## Table of band gap, ionisation energy and electron affinity for films that contain niobium

The following table summarises band gap, ionisation energy and electron affinity for 8 films that contain niobium. The values were computed in SIESTA at the PBE level. The geometries were taken from an earlier relaxation with PBEsol.

```
crystal         crystal structure    film  band gap (eV)  ionisation energy (eV)  electron affinity (eV)
LiNbO2(11-20)            P6_3/mmc   7.2 Å           0.46                     2.8                    2.30
NaNbO3(10-11)                 R-3  17.7 Å           3.81                     6.2                    2.39
Ba2LaNbO6(010)               C2/m   9.1 Å           2.28                     4.7                    2.46
LuNbO4(110)              I4_1/amd   5.0 Å           3.77                     7.2                    3.44
YNbO4(010)                   C2/c  10.9 Å           3.37                     6.8                    3.44
NbP(110)                   I4_1md   8.2 Å           0.00                     3.8                    3.78
TaNbO5(010)                P2_1/m   9.6 Å           1.95                     6.0                    4.04
NbVO5(010)                     Cm   5.5 Å           1.71                     6.3                    4.57
```

Of the crystals listed, NaNbO3(10-11) has the largest band gap, at 3.81 eV, and NbP(110) the smallest, at 0.00 eV. The ionisation energy and the band gap tend to rise together, with a higher ionisation energy usually accompanied by a larger band gap. One departure from this is found for YNbO4(010) compared with NaNbO3(10-11). The ionisation energy is higher for YNbO4(010) (6.8 eV against 6.2 eV), but the band gap is smaller (3.37 eV against 3.81 eV).